Calculated electron affinity, band gap, surface energy and ionisation energy of films that contain magnesium

The table below lists 13 films that contain magnesium with their electron affinity, band gap, surface energy and ionisation energy. All values were calculated with PBEsol in the unnamed plane-wave code.

```
crystal            crystal structure    film  electron affinity (eV)  band gap (eV)  surface energy (J/m²)  ionisation energy (eV)
MgTiO3(0001)                     R-3   9.2 Å                   2.298            3.7                    1.1                     6.0
MgTa2O6(010)                  Pmn2_1  11.0 Å                   3.639            3.6                    1.2                     7.3
MgO(10-10)                  P6_3/mmc  18.1 Å                   2.144            3.1                    1.2                     5.3
Mg4TeSe3(11-20)                  R3m  10.8 Å                   3.536            2.2                    0.4                     5.7
MgZn2Te3(100)                   Imm2   8.7 Å                   3.345            2.1                    0.3                     5.4
Mg2Zn3CdO6(10-10)               P31m   5.0 Å                   3.953            1.9                    1.2                     5.8
MgZnCdO3(010)                     Cm   5.0 Å                   4.055            1.5                    1.1                     5.5
Mg2ZnO3(11-20)                 P-3m1   9.0 Å                   3.348            1.5                    2.0                     4.8
MgZn4O5(110)                  I4/mmm   6.4 Å                   3.901            1.1                    0.8                     5.0
Mg2InCuS4(100)                 I-42m   5.6 Å                   3.870            1.0                    1.0                     4.8
MgNiO3(0001)                     R-3  13.5 Å                   6.389            0.7                    0.9                     7.1
MgBe2As2(11-20)                P-3m1  15.1 Å                   3.850            0.6                    0.8                     4.4
Mg6Se5S(010)                    C2/m   5.7 Å                   4.411            0.2                    0.9                     4.6
```

On the whole, a larger electron affinity goes with a smaller band gap in this table. Expect some exceptions. The tendency does not hold for MgZnCdO3(010) and MgBe2As2(11-20). The electron affinity of MgZnCdO3(010) is 4.055 eV and that of MgBe2As2(11-20) is 3.850 eV, but the band gap of MgZnCdO3(010) (1.5 eV) is larger than that of MgBe2As2(11-20) (0.6 eV).